This page collects maximum shift of a host atom, outward shift of the neighbours and defect formation energy for 12 point defects in crystals that contain palladium. All values come from r2SCAN calculations in VASP 6.6.1.

| crystal | crystal structure | defect | max. shift of a host atom (Å) | mean outward shift of neighbours (Å) | defect formation energy (eV) |
|---|---|---|---|---|---|
| AlPd6BBi | P-6 | Pd vacancy (10-fold site), cell of 26 atoms | 0.31 | 0.270 | 1.360 |
| Nb2PdS6 | – | S vacancy (site 2 of 3), sheet, cell of 26 atoms | 0.29 | 0.027 | 2.146 |
| Ag2PdO2 | Immm | Ag-on-Pd antisite, cell of 35 atoms | 0.25 | 0.236 | 1.033 |
| PdTe | NiAs type | Te-on-Pd antisite, cell of 32 atoms | 0.20 | 0.154 | 1.537 |
| PdS2 | – | S-on-Pd antisite, sheet, cell of 24 atoms | 0.18 | 0.107 | 1.157 |
| HfPdSi | Pnma | Hf vacancy, cell of 23 atoms | 0.10 | -0.025 | 4.025 |
| ZnPd6Pb | P4/mmm | Zn-on-Pd antisite (site 2 of 2), cell of 32 atoms | 0.09 | -0.023 | -0.831 |
| NaPd3O4 | Pm-3n | Pd-on-Na antisite, cell of 32 atoms | 0.09 | -0.090 | 4.638 |
| CaPd2P2 | I4/mmm | Pd vacancy, cell of 24 atoms | 0.07 | -0.019 | 0.816 |
| CdPd5As | P4/mmm | Pd vacancy (12-fold site), cell of 27 atoms | 0.06 | -0.019 | 1.276 |
| LuPd3 | Cu3Au type | Pd-on-Lu antisite, cell of 32 atoms | 0.05 | -0.049 | 0.337 |
| PdPtSi | half-Heusler | Pd-on-Pt antisite, cell of 24 atoms | 0.02 | 0.021 | 0.249 |

The table places the Pd vacancy in AlPd6BBi at one end of the outward shift of the neighbours range, with 0.270 Å, and the Pd-on-Na antisite in NaPd3O4 at the other, with -0.090 Å. The table shows a tendency for maximum shift of a host atom and outward shift of the neighbours to rise together. One departure is seen for the Pd-on-Na antisite in NaPd3O4, whose maximum shift of a host atom of 0.09 Å is larger than the 0.02 Å of the Pd-on-Pt antisite in PdPtSi, while its outward shift of the neighbours of -0.090 Å is smaller than the 0.021 Å of the Pd-on-Pt antisite in PdPtSi. Defect energies on this page are for neutral defects, with atoms exchanged with the pure elements.